Films that contain indium: computed minimum direct gap and ionisation energy

Below are the minimum direct gap and ionisation energy of 12 films that contain indium. These were computed, not measured. We used r2SCAN as run in VASP 6.6.1. A prior relaxation with PBE supplied the crystal structures.

| crystal | crystal structure | film | minimum direct gap (eV) | ionisation energy (eV) |
|---|---|---|---|---|
| In2AsP(11-20) | R3m | 4.3 Å | 2.0 | 5.49 |
| AlInAsP(11-20) | R3m | 8.2 Å | 1.8 | 5.56 |
| Ga3In2P5(010) | Cm | 8.0 Å | 1.8 | 5.55 |
| InSb(110) | zinc blende | 4.7 Å | 1.6 | 5.02 |
| AlIn2As2P(010) | Cm | 6.3 Å | 1.2 | 5.43 |
| GaIn2SbP2(11-20) | P3m1 | 8.5 Å | 1.2 | 5.07 |
| Ga2In3P5(100) | I-4m2 | 6.1 Å | 1.2 | 5.38 |
| In5Sb4As(100) | I-4m2 | 4.7 Å | 1.0 | 5.03 |
| AlGa2In3N6(10-10) | P31m | 5.1 Å | 0.9 | 5.40 |
| GaIn2Sb3(100) | I-4m2 | 9.2 Å | 0.7 | 4.76 |
| Al2Ga2InSb5(11-20) | R3m | 6.7 Å | 0.6 | 4.94 |
| GaIn2Sb2As(010) | Imm2 | 6.7 Å | 0.5 | 4.77 |

AlInAsP(11-20) had the highest ionisation energy in the table, 5.56 eV. GaIn2Sb3(100) had the lowest, 4.76 eV. We saw a tendency in the table. Where the minimum direct gap was larger, the ionisation energy was mostly higher too.

The tendency failed for InSb(110) and AlGa2In3N6(10-10). InSb(110) had a larger minimum direct gap (1.6 eV against 0.9 eV). But its ionisation energy of 5.02 eV was lower than the 5.40 eV of AlGa2In3N6(10-10). The 6 crystals that contain antimony had a mean ionisation energy of 4.93 eV. The others averaged 5.47 eV.